### Effective electron mass and effective hole mass of single layers

The effective electron mass and effective hole mass given here for 12 single layers were obtained by calculation, using LDA as implemented in VASP.

| crystal | electron mass (mₑ) | hole mass (mₑ) |
|---|---|---|
| SnSe | 0.080 | 0.07 |
| GaSe | 0.145 | 2.98 |
| Sb2IBrO2 | 0.223 | 0.39 |
| Sb8Te3Se6S3 | 0.276 | 0.55 |
| Sb4Se3S3 | 0.285 | 0.53 |
| SnSe2 | 0.310 | 0.33 |
| SnO2 | 0.346 | 3.40 |
| SnS2 | 0.387 | 0.44 |
| Al4N3Cl3 | 0.501 | 2.22 |
| Cd2SeS | 0.510 | 0.25 |
| Sc2TeSe2 | 0.640 | 0.16 |
| SnS | 0.946 | 0.14 |

In this table, the effective electron mass and the effective hole mass show no clear relation to each other.